### Electron affinity, ionisation energy and surface energy in films with (001) faces that contain bromine

This entry collects electron affinity, ionisation energy and surface energy for 6 films with (001) faces that contain bromine. None of the values is measured: I calculated all of them in Quantum ESPRESSO with PBE.

| crystal | crystal structure | film | electron affinity (eV) | ionisation energy (eV) | surface energy (J/m²) |
|---|---|---|---|---|---|
| WSBr(001) | F-43m | 10.1 Å | 3.886 | 4.6 | 0.25 |
| CsAlBr4(001) | Pnma | 10.3 Å | 2.679 | 7.0 | 0.03 |
| TlBr(001) | rock salt | 6.8 Å | 2.462 | 5.5 | 0.05 |
| NaBr(001) | rock salt | 12.1 Å | 2.250 | 6.4 | 0.12 |
| KBr(001) | rock salt | 16.8 Å | 1.668 | 6.0 | 0.10 |
| K3BrCl2(001) | Immm | 6.9 Å | 1.560 | 5.4 | 0.28 |

On the whole, the surface energy is lower where the ionisation energy is higher. The tendency does not hold for NaBr(001) and TlBr(001): with 6.4 eV the ionisation energy of NaBr(001) is higher than the 5.5 eV of TlBr(001), while the surface energy of NaBr(001), 0.12 J/m², is higher than that of TlBr(001), 0.05 J/m².